The table lists the band gaps of 9 crystals that contain oxygen, calculated with PBE+U in Quantum ESPRESSO. A separate method, PBE, was used to relax the structures first. The formula alone fixes the mean atomic mass, so it is not a result of the calculations.

```
crystal             band gap (eV)  mean atomic mass (u)
SrTi2PbO6 (I-42m)           2.325                  48.7
Ba2SrHf3O9 (P-3m1)          3.729                  69.4
GaInCu2O4 (P-3m1)           0.697                  47.0
TiSnPb2O6 (P4mm)            2.074                  67.7
ScInCu2O4 (P2/m)            1.543                  43.9
BaCuOF (P4/nmm)             1.183                  59.0
InCu2BiO4 (P2/m)            1.730                  64.4
ZnO (rock salt)             1.026                  40.7
ZnCdSn2O6 (R3)              1.137                  51.1
```

At 3.729 eV, the band gap of Ba2SrHf3O9 is the largest. At 0.697 eV, that of GaInCu2O4 is the smallest. Where the band gap is larger, the mean atomic mass tends to be higher as well. Compare SrTi2PbO6 and BaCuOF: SrTi2PbO6 has the larger band gap (2.325 eV, 1.183 eV), but the lower mean atomic mass (48.7 u, 59.0 u).

Calculations of this kind do not establish that all these crystals can be made, and some are known only on paper.